This table holds calculated values, not measured ones: the mean nearest-neighbour distance, minimum optical phonon frequency, shear modulus and formation energy of 8 crystals of four elements, obtained with PET-MAD-S 1.6 in UPET.

```
crystal      structure  mean nearest-neighbour distance (Å)  min. optical phonon at Γ (cm⁻¹)  shear modulus (GPa)  formation energy (eV/atom)
Zn2InAgSe4          Pm                                 2.48                            17.58                   18                     −0.6519
Nb3VC2N2         P-6m2                                 2.08                           120.02                   86                     −0.8253
NbMo3C2N2         Pmm2                                 2.19                           179.36                  168                     −0.5390
SrCaAsBr        P4/mmm                                 3.05                            76.74                   31                     −1.7845
Al5Ga3As4N4         Cm                                 1.97                            55.31                   37                     −0.2871
Mg5Cd5Se8S2         Cm                                 2.56                            28.05                   17                     −1.1386
Nb3GeSnC3           Pm                                 2.15                            48.92                   30                      0.2936
LiCu2SbS4        I-42m                                 2.33                            76.54                   23                     −0.5669
```

As a tendency, the minimum optical phonon frequency and the shear modulus rise together in this table. SrCaAsBr and Al5Ga3As4N4 go against this: with 76.74 cm⁻¹ against 55.31 cm⁻¹, SrCaAsBr has the higher minimum optical phonon frequency, while its shear modulus (31 GPa) is lower than that of Al5Ga3As4N4 (37 GPa). The 3 crystals that contain nitrogen have a mean shear modulus of 97 GPa, the others one of 24 GPa. The shear modulus ranges from 17 GPa for Mg5Cd5Se8S2 to 168 GPa for NbMo3C2N2.